## Table of point defects in crystals that contain palladium with computed distance to the site's neighbours and change in volume per atom

Here we have 8 point defects in crystals that contain palladium. Their distance to the site's neighbours and change in volume per atom were computed with PET-MAD-S 1.6, using UPET.

| crystal | crystal structure | defect | mean distance to neighbours (Å) | change in volume (%) |
|---|---|---|---|---|
| ThPd2Si2 | I4/mmm | Pt-doped, cell of 25 atoms | 2.480 | -0.05 |
| PdSe2 | Pa-3 | As-doped, cell of 24 atoms | 2.517 | -0.69 |
| Pd6SiGe2 | P-6 | As-doped, cell of 27 atoms | 2.542 | 0.18 |
| Ti2Pd | I4/mmm | 20% Pt | 2.728 | -0.11 |
| Pd | fcc | 6.25% Ag | 2.786 | 1.15 |
| PdPtTeS | Pmm2 | 12.5% Bi | 2.823 | 2.76 |
| InPd3 | I4/mmm | Pb-doped, cell of 32 atoms | 2.864 | 0.74 |
| CaPd2 | cubic Laves | 12.5% Na | 3.202 | -0.85 |

For these crystals, the change in volume per atom does not follow the distance to the site's neighbours in any consistent way. The distance to the site's neighbours runs from 2.480 Å for Pt-doped ThPd2Si2 up to 3.202 Å for CaPd2 with 12.5% Na.